Minimum direct gap and ionisation energy computed for films with (110) faces

We used Quantum ESPRESSO with PBE to calculate the minimum direct gap and ionisation energy of 8 films with (110) faces, and the table summarizes what came out. Before the calculations, the structures were relaxed with a different method, PBEsol.

| crystal | crystal structure | film | minimum direct gap (eV) | ionisation energy (eV) |
|---|---|---|---|---|
| SiC(110) | zinc blende | 9.2 Å, H-capped | 2.02 | 5.1 |
| AlN(110) | rock salt | 21.5 Å | 1.27 | 4.5 |
| PbSnS2(110) | P4/mmm | 11.7 Å | 1.04 | 4.2 |
| GaP(110) | zinc blende | 3.9 Å | 2.06 | 5.6 |
| AlAs(110) | – | 14 Å, As at the surface | 1.37 | 5.3 |
| SiGe(110) | zinc blende | 7.8 Å, H-capped | 1.24 | 4.6 |
| Cd5Te2S3(110) | – | 10 Å, Te at the surface | 0.93 | 4.9 |
| AlP(110) | zinc blende | 9.7 Å | 1.30 | 5.7 |

The minimum direct gap tends to follow the ionisation energy, being larger for most crystals whose ionisation energy is higher. Cd5Te2S3(110) and AlN(110) go against this tendency: with an ionisation energy of 4.9 eV, Cd5Te2S3(110) exceeds AlN(110) (4.5 eV) in this respect, yet its minimum direct gap, 0.93 eV, is smaller than that of AlN(110), 1.27 eV. At one end of the range sits AlP(110), whose ionisation energy is 5.7 eV, and at the other end sits PbSnS2(110), with 4.2 eV.